**Worked example: distance to the site's neighbours, gap between filled and empty levels and substitution energy of point defects in crystals that contain zinc**

We start from 8 point defects in crystals that contain zinc. For each of them the table gives the distance to the site's neighbours, gap between filled and empty levels and substitution energy, calculated at the HSE06 level with the unnamed plane-wave code.

| crystal | crystal structure | defect | mean distance to neighbours (Å) | gap between filled and empty levels (eV) | substitution energy (eV) |
|---|---|---|---|---|---|
| ZnCuAgSnSe4 | I-4 | Hf-doped, cell of 32 atoms | 2.53 | 1.17 | -2.27 |
| Cu2ZnSnS4 | I-4 | Na-doped, cell of 32 atoms | 2.58 | 1.52 | -0.91 |
| ZnTe | zinc blende | Mn-doped, cell of 32 atoms | 2.74 | 2.10 | -0.16 |
| ZnAg2I4 | Pmn2_1 | Cd-doped, cell of 28 atoms | 2.81 | 3.17 | 0.03 |
| ZnSnAs2 | I-42d | Pb-doped, cell of 32 atoms | 2.69 | 0.51 | 0.66 |
| ZnCdSi2P4 | I-4 | Au-doped, cell of 40 atoms | 2.43 | 0.31 | 1.14 |
| ZnHg3Se2S2 | Pmm2 | P-doped, cell of 32 atoms | 2.45 | 0.00 | 1.74 |
| Zn5Be2Se3S4 | R3m | I-doped, cell of 42 atoms | 2.78 | 0.00 | 3.17 |

In most cases, the crystal with the higher substitution energy has the smaller gap between filled and empty levels. Compare Cd-doped ZnAg2I4 with Hf-doped ZnCuAgSnSe4. Although Cd-doped ZnAg2I4 has the higher substitution energy of the two (0.03 eV against -2.27 eV), its gap between filled and empty levels of 3.17 eV is larger than the 1.17 eV of Hf-doped ZnCuAgSnSe4. Averaged over the 3 crystals that contain selenium, the gap between filled and empty levels is 0.39 eV. For the remaining crystals the average is 1.52 eV.

These are neutral defects. The energies assume that atoms are exchanged with the pure elements.